### Crystals of space group Fm-3m: maximum atomic spin moments

For 10 crystals of space group Fm-3m, the maximum atomic spin moments were calculated with r2SCAN, using VASP, and are collected in the table that follows. All structures entered the calculations in the form obtained from an earlier relaxation with PBE. The mean atomic mass in the table is not a result of the calculations. It follows directly from the chemical formula.

| crystal | mean atomic mass (u) | max. spin moment of an atom (μB) |
|---|---|---|
| KHf2TiO6 | 53.99 | 1.4 |
| Ti6AgAu | 74.01 | 0.6 |
| RbIn2MoF6 | 52.50 | 2.6 |
| Ba2CdOsO6 | 67.33 | 1.4 |
| ZrFePb2O6 | 65.75 | 1.7 |
| Ni3Pt | 92.79 | 0.8 |
| TaFePb2Se6 | 112.50 | 3.6 |
| TaFePb2O6 | 74.72 | 4.2 |
| Ba2NbRuO6 | 56.46 | 0.8 |
| TaFePb2S6 | 84.36 | 3.7 |

The maximum atomic spin moment is largest for TaFePb2O6, which reaches 4.2 μB, and smallest for Ti6AgAu, which has 0.6 μB. No clear tendency links the mean atomic mass with the maximum atomic spin moment in this set of crystals. Grouping the table, we obtain a mean maximum atomic spin moment of 3.8 μB for the 3 crystals that contain tantalum and of 1.3 μB for all others. The maximum atomic spin moment decreases steadily along TaFePb2O6 4.2 μB, TaFePb2S6 3.7 μB, TaFePb2Se6 3.6 μB, where one element is replaced by the next one down its group.

It should be borne in mind that calculations of this kind do not show whether all of these crystals can be made. Some of them exist only on paper.